**Densities of crystals that contain nickel**

For 12 crystals that contain nickel, the table gives the densities as calculated with PBEsol in SIESTA 5.4.2. Only the mean atomic mass derives from the formula itself, not from the calculations.

| crystal | mean atomic mass (u) | density (g/cm³) |
|---|---|---|
| NiAu (WC type) | 127.83 | 14.97 |
| ZrHfTiNi3Sn3 (Cm) | 94.42 | 8.68 |
| NiPtSi (P6_3/mmc) | 93.95 | 12.54 |
| NiPd (P4/mmm) | 82.56 | 10.87 |
| CoNiPt2Si4 (Pm) | 77.52 | 9.75 |
| TiNi2Sn (Heusler) | 70.99 | 8.61 |
| MnNi3 (Cu3Au type) | 57.75 | 8.93 |
| MnCoNi (P3m1) | 57.52 | 8.89 |
| CoNi3Si2 (Pmc2_1) | 48.53 | 7.60 |
| Li3Mg2In2Ni (P-4m2) | 44.72 | 4.42 |
| CoNiSi2 (Pmc2_1) | 43.45 | 6.20 |
| TiNiSi2 (Pmmn) | 40.68 | 5.17 |

In most cases, the crystal with the higher density also has the higher mean atomic mass. The tendency does not hold for CoNiPt2Si4 and ZrHfTiNi3Sn3. With a density of 9.75 g/cm³, CoNiPt2Si4 exceeds ZrHfTiNi3Sn3 (8.68 g/cm³) in this respect, but its mean atomic mass of 77.52 u is lower than that of ZrHfTiNi3Sn3, which is 94.42 u. Compared with CoNiPt2Si4, ZrHfTiNi3Sn3 has heavier atoms but also more room per atom (18.1 Å³ against 13.2 Å³). Because density is the mean atomic mass divided by the volume per atom, the larger volume makes ZrHfTiNi3Sn3 the less dense of the two. The highest density belongs to NiAu, with 14.97 g/cm³. At the other end, the density of Li3Mg2In2Ni is lowest, with 4.42 g/cm³.